Calculated band gaps for crystals that contain niobium

Using Quantum ESPRESSO 7.5 with rSCAN, we calculated the band gaps for 9 crystals that contain niobium. The table shows what came out. We took the crystal structures as relaxed beforehand with PBEsol. Note for the mean atomic mass: it comes from the formula alone, not from the calculations.

| crystal | structure | mean atomic mass (u) | band gap (eV) |
|---|---|---|---|
| TaNbMo2 | P2/m | 116 | 0.0 |
| Ti2NbVPdSi3 | Pmm2 | 54 | 0.0 |
| Ta5NbC6 | Pmmm | 89 | 0.0 |
| TaNbO5 | P2/m | 51 | 2.2 |
| Na3TaNb2O9 | Amm2 | 39 | 2.5 |
| LiNbO3 | R-3c | 30 | 3.0 |
| LiNbO3 | Pna2_1 | 30 | 3.6 |
| LiNbO3 | R3c | 30 | 3.9 |
| LaScTaNbO8 | I-4 | 49 | 4.1 |

On the whole, the band gap goes down as the mean atomic mass goes up: where the mean atomic mass is higher, the band gap tends to be smaller. Not every pair fits. LaScTaNbO8 has a mean atomic mass of 49 u and LiNbO3 (R-3c) one of 30 u, so the mean atomic mass of LaScTaNbO8 is higher, but the band gap of LaScTaNbO8 is larger: 4.1 eV, compared with 3.0 eV for LiNbO3 (R-3c). Averaged over the 6 crystals that contain oxygen, the band gap is 3.2 eV. For the rest it is 0.0 eV.